The table below lists the density of states near the Fermi level and work function of 6 films with (10-10) faces that contain bismuth. I calculated all values with PBE in Quantum ESPRESSO.

```
crystal              crystal structure                    film  DOS within 0.2 eV of the Fermi level (states/eV per atom)  work function (eV)
RhBi(10-10)                  NiAs type                   7.2 Å                                                        0.5                4.20
Nb3Mn3Bi2As4(10-10)                  –  9 Å, Bi at the surface                                                        0.8                4.39
NiBi(10-10)                  NiAs type                   7.2 Å                                                        1.0                4.24
Li5Bi(10-10)                       R32                   9.1 Å                                                        0.4                2.95
PdBi(10-10)                  NiAs type                  11.2 Å                                                        0.7                4.20
MnBi(10-10)                  NiAs type                   3.7 Å                                                        0.5                4.11
```

Of all the crystals in the table, Nb3Mn3Bi2As4(10-10) has the largest work function, 4.39 eV. The smallest work function, 2.95 eV, belongs to Li5Bi(10-10). I see a general tendency for the work function to be larger when the density of states near the Fermi level is higher. It is a tendency, not a law. The tendency does not hold for NiBi(10-10) compared with Nb3Mn3Bi2As4(10-10). Although the density of states near the Fermi level of NiBi(10-10) is higher (1.0 states/eV per atom against 0.8 states/eV per atom), its work function, 4.24 eV, is smaller than the 4.39 eV of Nb3Mn3Bi2As4(10-10).